This table holds the shear modulus, mean nearest-neighbour distance and formation energy that I calculated for 11 crystals of space group C2. The calculations were done with PET-OMat-S in UPET 0.3.1.

```
crystal	shear modulus (GPa)	mean nearest-neighbour distance (Å)	formation energy (eV/atom)
ScGa2InB4N8	118	1.72	-0.651
In2SeS2	19	2.62	-0.496
HfTiSi2Ge2	83	2.64	-0.434
Mg3Zn3In4N8	28	2.06	-0.036
Tl2CuAgSn4P8	26	2.47	0.014
CsRbLa2Si8	23	2.69	-0.116
Cd2Ge2Bi2AsP	16	2.57	0.080
Al2GaIn2Sb5	23	2.73	-0.125
Al2Cu2SeS3	34	2.30	-0.767
LiAg3Pt2H4	18	1.83	-0.058
Ta2Nb4CN2	102	2.17	-0.769
```

Crystals with a higher shear modulus mostly have a lower formation energy. An exception is Mg3Zn3In4N8: its shear modulus (28 GPa) is higher than that of In2SeS2 (19 GPa), yet its formation energy (−0.036 eV/atom) is higher than that of In2SeS2 (−0.496 eV/atom).